Here I collect 6 crystals of space group P-31m and give their lattice parameter a and minimum direct gap, each calculated with rVV10 using the unnamed plane-wave code.

```
crystal   a (Å)  minimum direct gap (eV)
ScSiS3   6.2589                    1.152
ScSiSe3  6.5637                    1.143
AlSiTe3  6.9664                    1.078
ScSiTe3  7.1013                    0.882
AlGeTe3  7.0557                    0.797
AlSnTe3  7.2552                    0.419
```

The lattice parameter a ranges from 6.2589 Å for ScSiS3 to 7.2552 Å for AlSnTe3. Crystals with a larger lattice parameter a mostly have a smaller minimum direct gap.

ScSiTe3 and AlGeTe3 go against this: with 7.1013 Å against 7.0557 Å, ScSiTe3 has the larger lattice parameter a, while its minimum direct gap (0.882 eV) is larger than that of AlGeTe3 (0.797 eV). Averaged over the 3 crystals that contain scandium, the lattice parameter a is 6.6413 Å, compared with 7.0924 Å for the remaining crystals.